Table of band gap, effective electron mass and formation energy for crystals that contain selenium

The following band gap, effective electron mass and formation energy of 12 crystals that contain selenium were calculated with VASP at the r2SCAN level.

| crystal | structure | band gap (eV) | electron mass (mₑ) | formation energy (eV/atom) |
|---|---|---|---|---|
| Mg4TeSe2S | Cm | 2.617 | 0.225 | -1.39 |
| Na6ZnSe2S2 | Cmc2_1 | 2.460 | 0.269 | -1.24 |
| Mg2TeSe | R3m | 2.366 | 0.219 | -1.24 |
| MgZn2SeS2 | P3m1 | 2.273 | 0.192 | -1.15 |
| Mg2HgSe2S | Cmc2_1 | 2.041 | 0.218 | -1.08 |
| Mg2PbTe2Se | Imm2 | 1.587 | 0.565 | -0.86 |
| Zn5HgSe2S4 | Cm | 1.371 | 0.154 | -0.79 |
| Cd2SeS | I2_12_12_1 | 1.238 | 0.119 | -0.77 |
| MgGe2SeS2 | I4/mmm | 0.672 | 0.161 | -0.59 |
| AlAg2BSe4 | I-4 | 1.787 | 0.157 | -0.43 |
| Pb5TeSe2S2 | I-4m2 | 0.459 | 0.576 | -0.42 |
| Ga4CdSb4Se | R3m | 0.374 | 0.029 | -0.33 |

A larger band gap generally goes with a lower formation energy across these crystals. The tendency does not hold for AlAg2BSe4 and Zn5HgSe2S4. With a larger band gap (1.787 eV against 1.371 eV), AlAg2BSe4 still has a higher formation energy (-0.43 eV/atom against -0.79 eV/atom).